The table lists the outward shift of the neighbours and maximum shift of a host atom of 7 magnesium vacancies, calculated at the SevenNet-0 level with SevenNet.

| crystal | crystal structure | defect | mean outward shift of neighbours (Å) | max. shift of a host atom (Å) |
|---|---|---|---|---|
| MgRuN2 | R3m | Mg vacancy, cell of 27 atoms | -0.100 | 0.4 |
| MgS | P3m1 | Mg vacancy (site 3 of 8), cell of 63 atoms | 0.187 | 0.3 |
| MgZnO2 | I4_1/amd | Mg vacancy, cell of 31 atoms | 0.141 | 0.2 |
| MgF2 | rutile | Mg vacancy, +1.5% biaxial strain in the (001) plane, cell of 23 atoms | 0.182 | 0.2 |
| Mg2Si | antifluorite | Mg vacancy, cell of 47 atoms | 0.117 | 0.2 |
| MgGeN2 | P3m1 | Mg vacancy, −2.25% biaxial strain in the (0001) plane, cell of 35 atoms | -0.049 | 0.1 |
| SrMgSe2 | R-3m | Mg vacancy, −1.5% biaxial strain in the (0001) plane, cell of 27 atoms | 0.110 | 0.1 |

For the crystals listed, the maximum shift of a host atom shows no evident dependence on the outward shift of the neighbours. The largest outward shift of the neighbours in the table, 0.187 Å, belongs to the Mg vacancy in MgS, and the smallest, -0.100 Å, to the Mg vacancy in MgRuN2.